This table covers 10 carbon-doped crystals. For each crystal it gives gap between filled and empty levels and maximum atomic spin moment, as calculated with PBE in VASP 6.6.1. Before these calculations, all structures were relaxed with PBEsol.

```
crystal,crystal structure,defect,gap between filled and empty levels (eV),max. spin moment of an atom (μB)
Si3N4,P6_3/m,"C-doped, cell of 42 atoms",0.88,0.36
Si3Ge3N8,Pm,"C-doped, cell of 28 atoms",0.66,0.35
Y2ScAlN4,R3m,"C-doped, cell of 32 atoms",0.00,0.26
BaSrBrN,R3m,"C-doped, cell of 28 atoms",0.31,0.31
Sr2NCl,R-3m,"C-doped, +1% biaxial strain in the (0001) plane, cell of 28 atoms",0.30,0.31
TaNbAl2N4O2,P1,"C-doped, cell of 30 atoms",0.66,0.29
Si2GeN4,Cc,"C-doped, cell of 28 atoms",0.86,0.34
Si5GeN8,Pm,"C-doped, cell of 28 atoms",0.40,0.35
LaY2N3,P-3m1,"C-doped, cell of 24 atoms",0.00,0.26
Ge3N4,P6_3/m,"C-doped, cell of 28 atoms",0.50,0.38
```

- The 4 crystals that contain silicon have a mean gap between filled and empty levels of 0.70 eV. For the others the mean is 0.29 eV.
- A larger gap between filled and empty levels mostly goes with a larger maximum atomic spin moment. This is a tendency, not a strict rule.
- One exception is C-doped Si2GeN4. Its gap between filled and empty levels of 0.86 eV exceeds the 0.50 eV of C-doped Ge3N4. Its maximum atomic spin moment, 0.34 μB, is nevertheless smaller than the 0.38 μB of C-doped Ge3N4.